Table of density and Young's modulus for crystals that contain sulfur

Below you find the density and Young's modulus for 6 crystals that contain sulfur. The numbers are calculated values. We used rev-vdW-DF2 in VASP.

| crystal | structure | density (g/cm³) | Young's modulus (GPa) |
|---|---|---|---|
| RuS2 | Pa-3 | 6.146 | 303.5 |
| Si3GeS8 | I-42m | 2.707 | 50.1 |
| AlAuS2 | P4/mmm | 6.836 | 104.8 |
| SnS | NiAs type | 5.033 | 55.3 |
| WMo3S8 | P-6m2 | 5.636 | 100.4 |
| SiTeS | Ima2 | 3.478 | 15.4 |

Crystals with a higher density tend to have a higher Young's modulus as well. The tendency does not always hold. For AlAuS2 the density is 6.836 g/cm³, for RuS2 it is 6.146 g/cm³. The Young's modulus of AlAuS2 is 104.8 GPa, which is lower than the 303.5 GPa of RuS2. The highest density belongs to AlAuS2 (6.836 g/cm³). The lowest density belongs to Si3GeS8 (2.707 g/cm³).